# Computed maximum gap near the Fermi level and maximum atomic spin moment of selected point defects in crystals that contain oxygen

This section collects maximum gap near the Fermi level and maximum atomic spin moment for 11 point defects in crystals that contain oxygen. All values are my own WC results from Quantum ESPRESSO. The geometries come from a prior relaxation with PBE.

| crystal | crystal structure | defect | max. gap near the Fermi level (eV) | max. spin moment of an atom (μB) |
|---|---|---|---|---|
| SrCaW2O8 | I-4 | V-doped, cell of 24 atoms | 3.38 | 0.18 |
| ZrSiO4 | F-43m | Si vacancy, cell of 23 atoms | 2.91 | 0.30 |
| LuAlO3 | Cm | Lu vacancy (7-fold site), cell of 29 atoms | 4.03 | 0.35 |
| AlInCdO4 | R3m | Cd vacancy, cell of 27 atoms | 1.01 | 0.36 |
| MgO | rock salt | H interstitial, cell of 33 atoms | 2.07 | 0.41 |
| Li2TaSbO6 | R-3 | Ta vacancy, cell of 39 atoms | 2.52 | 0.50 |
| Ta3SbO10 | Pm | 10% N | 0.74 | 0.70 |
| CaH2O2 | – | 12.5% F, sheet | 3.90 | 0.85 |
| LaCr2BO6 | R32 | Cr-on-La antisite, cell of 40 atoms | 0.68 | 2.12 |
| CoCO3 | R-3c | 25% Cu | 0.90 | 2.59 |
| BiFeO3 | R3c | Pb-doped, cell of 30 atoms | 0.36 | 3.46 |

At the top end of maximum atomic spin moment is Pb-doped BiFeO3 with 3.46 μB. At the bottom end is V-doped SrCaW2O8 with 0.18 μB. On the whole, the maximum atomic spin moment falls as the maximum gap near the Fermi level rises, though not for every pair. CaH2O2 with 12.5% F goes against this. Its maximum gap near the Fermi level is larger than that of the Cd vacancy in AlInCdO4 (3.90 eV against 1.01 eV), yet its maximum atomic spin moment is larger (0.85 μB against 0.36 μB). Another case I noted: the maximum gap near the Fermi level of the Lu vacancy in LuAlO3 is larger than that of V-doped SrCaW2O8 (4.03 eV and 3.38 eV), while its maximum atomic spin moment, at 0.35 μB, is larger than the 0.18 μB I obtained for V-doped SrCaW2O8.